A table of change in volume per atom and distance to the site's neighbours for point defects in crystals that contain nickel

The table we put together listed the change in volume per atom and distance to the site's neighbours of 8 point defects in crystals that contain nickel, all calculated with LDA in the unnamed plane-wave code.

| crystal | crystal structure | defect | change in volume (%) | mean distance to neighbours (Å) |
|---|---|---|---|---|
| Ni | fcc | Au-doped, cell of 27 atoms | 2.642 | 2.497 |
| NiCu2 | fluorite | Pt-doped, cell of 24 atoms | 2.494 | 2.434 |
| Co2Ni2Pd | I4mm | Pt-doped, cell of 25 atoms | 1.919 | 2.568 |
| NiCu | P4/mmm | 6.25% Pt | 1.716 | 2.517 |
| LiNiCu2 | P4/mmm | Mg-doped, cell of 32 atoms | 1.520 | 2.515 |
| Ni2Ge | P6_3/mmc | Pd-doped, cell of 36 atoms | 1.452 | 2.566 |
| CoNiGe2 | Pmc2_1 | 25% Li | 1.381 | 2.553 |
| Ni4AgAuSn4 | Pm | 25% As | -3.198 | 2.395 |

Of all the crystals, Au-doped Ni had the largest change in volume per atom, 2.642 %, and Ni4AgAuSn4 with 25% As had the smallest change in volume per atom, -3.198 %. We looked for a link between distance to the site's neighbours and change in volume per atom and, for these crystals, did not find a clear one.